For 12 crystals that contain selenium, mean nearest-neighbour distance and band gap were computed at the LDA level with SIESTA 5.4.2, as listed below.

| crystal | structure | mean nearest-neighbour distance (Å) | band gap (eV) |
|---|---|---|---|
| ZrPtSe2S2 | P2/m | 2.48 | 0.253 |
| Hg4TeSe2S | Cm | 2.60 | 0.000 |
| WPbSe4 | P2/m | 2.58 | 0.000 |
| Ca2SeO | P4/mmm | 2.69 | 1.924 |
| TaReSe2S2 | P3m1 | 2.45 | 0.000 |
| Zn6TeSe5 | P3m1 | 2.43 | 0.621 |
| ZnBeTeSe | Pmm2 | 2.46 | 1.640 |
| ReWSe2S2 | P3m1 | 2.43 | 0.000 |
| Pb4Te2SeS | R3m | 3.07 | 0.431 |
| GeSnSeS3 | Pm | 2.49 | 0.242 |
| Al2CuGeSe5 | P3m1 | 2.53 | 0.000 |
| Pb4Te3Se | R-3m | 3.15 | 0.553 |

6 entries contain sulfur. Their band gap averages 0.154 eV, compared with 0.790 eV for the others. Band gap and mean nearest-neighbour distance look unrelated across these entries.